Band gaps calculated for crystals that contain gallium

Using VASP 6.6.1 with optB86b-vdW, we computed the band gaps of 11 crystals that contain gallium, and the table reports the results. The crystal structures had been relaxed with PBEsol before these calculations. Unlike the other columns, the mean atomic mass is fixed by the formula and was not calculated.

| crystal | structure | band gap (eV) | mean atomic mass (u) |
|---|---|---|---|
| GaInSb2 | P-4m2 | 0.00 | 107 |
| AlGa2InSe6 | R3 | 0.00 | 76 |
| Ga5InAs6 | P3m1 | 0.00 | 76 |
| Ga3Au | Amm2 | 0.00 | 102 |
| ScGaN2 | P-3m1 | 0.53 | 36 |
| AlGa2In3P6 | P31m | 1.00 | 58 |
| ZnGa2Se4 | I-42m | 1.05 | 74 |
| Al2GaInN4 | R3m | 1.08 | 37 |
| ZnGa2Se4 | Aem2 | 1.22 | 74 |
| Ga5InN6 | Cm | 1.24 | 46 |
| GaAlN2 | P4/nmm | 2.00 | 31 |

The 4 crystals that contain nitrogen have a mean band gap of 1.21 eV, the others one of 0.47 eV. A larger band gap is mostly accompanied by a lower mean atomic mass in this set, though not in every case. Compared with ScGaN2, ZnGa2Se4 (Aem2) has a larger band gap (1.22 eV versus 0.53 eV) but a mean atomic mass that is higher (74 u versus 36 u), contrary to the general tendency.